The table below gives calculated values of the transverse speed of sound, minimum optical phonon frequency, mean nearest-neighbour distance and Poisson's ratio for 16 crystals that contain nitrogen. All calculations used r2SCAN as implemented in the unnamed code.

| crystal | structure | transverse speed of sound (km/s) | min. optical phonon at Γ (cm⁻¹) | mean nearest-neighbour distance (Å) | Poisson's ratio |
|---|---|---|---|---|---|
| Ge2N2O | Cmc2_1 | 3.80 | 143.86 | 1.784 | 0.193 |
| AlGaInN3 | Cm | 4.07 | 139.76 | 1.941 | 0.276 |
| NbN | wurtzite | 2.79 | 104.92 | 1.973 | 0.397 |
| Ti2Mo2CN | I-4m2 | 3.44 | 112.30 | 2.018 | 0.318 |
| HfV3N4 | P4/mmm | 4.32 | -139.92 | 2.027 | 0.270 |
| Ti3NbN4 | Pm-3m | 5.78 | 194.86 | 2.142 | 0.224 |
| WN | WC type | 3.36 | 469.86 | 2.191 | 0.302 |
| Nb2WCN2 | P3m1 | 4.73 | 152.82 | 2.197 | 0.224 |
| TaNb2CN2 | P-6m2 | 4.45 | 130.15 | 2.221 | 0.238 |
| Zr2TiTaN4 | P4/mmm | 4.36 | 126.56 | 2.230 | 0.259 |
| Hf2TiC2N | P-3m1 | 4.33 | 101.86 | 2.244 | 0.190 |
| Hf2SN2 | P6_3/mmc | 2.84 | 51.09 | 2.251 | 0.309 |
| ZrHfCN | P4/mmm | 4.43 | 184.59 | 2.304 | 0.196 |
| SrCuN | P6_3/mmc | 2.86 | 101.36 | 2.371 | 0.278 |
| Y3InN4 | I4/mmm | 4.21 | 116.41 | 2.406 | 0.225 |
| Zr2RuN | P6_3/mmc | 3.28 | 50.52 | 2.412 | 0.307 |

Across the table, Poisson's ratio and transverse speed of sound broadly move in opposite directions. One departure from this trend involves TaNb2CN2 and Ge2N2O: although the Poisson's ratio of TaNb2CN2 is higher (0.238 versus 0.193), its transverse speed of sound, 4.45 km/s, is higher than that of Ge2N2O, 3.80 km/s. As is customary, imaginary phonon frequencies are reported in the table as negative numbers, and any such value signals that the structure is not stable in this form.